## A computational survey of density of states near the Fermi level, defect formation energy and outward shift of the neighbours in molybdenum vacancies

The table lists the density of states near the Fermi level, defect formation energy and outward shift of the neighbours of 9 molybdenum vacancies, calculated at the PBEsol level with VASP.

```
crystal    crystal structure                                                                 defect  DOS within 0.4 eV of the Fermi level (states/eV per atom)  defect formation energy (eV)  mean outward shift of neighbours (Å)
CrMoC2                 P-3m1                                           Mo vacancy, cell of 35 atoms                                                       0.54                          5.43                                  0.04
MoAs                P6_3/mmc                             Mo vacancy (site 1 of 2), cell of 31 atoms                                                       0.51                          1.26                                 −0.09
IrMoO5                  Amm2  Mo vacancy, +1.2% biaxial strain in the (001) plane, cell of 27 atoms                                                       0.48                          8.94                                  0.19
Hf2Mo2C3                 R3m                             Mo vacancy (6-fold site), cell of 27 atoms                                                       0.48                          5.29                                  0.05
MoP                 P6_3/mmc                             Mo vacancy (site 1 of 2), cell of 31 atoms                                                       0.42                          2.77                                 −0.08
TaWMo2C4                P3m1                             Mo vacancy (site 2 of 2), cell of 31 atoms                                                       0.34                          6.12                                  0.11
MoB4                    Immm                                           Mo vacancy, cell of 24 atoms                                                       0.19                          5.20                                 −0.05
WMoSi2Ge2               C2/m                                           Mo vacancy, cell of 35 atoms                                                       0.18                          3.16                                 −0.04
WMoSi4                  Cmmm                                           Mo vacancy, cell of 35 atoms                                                       0.13                          3.78                                 −0.04
```

The highest density of states near the Fermi level in the table, 0.54 states/eV per atom, belongs to the Mo vacancy in CrMoC2, and the lowest, 0.13 states/eV per atom, to the Mo vacancy in WMoSi4. The present results reveal no clear association between defect formation energy and density of states near the Fermi level. With defect formation energy values of 5.29 eV and 5.20 eV, the Mo vacancy in Hf2Mo2C3 and the Mo vacancy in MoB4 are nearly matched, yet their density of states near the Fermi level is 0.48 states/eV per atom and 0.19 states/eV per atom, respectively.

All defects are neutral, and their energies refer to the exchange of atoms with the pure elements.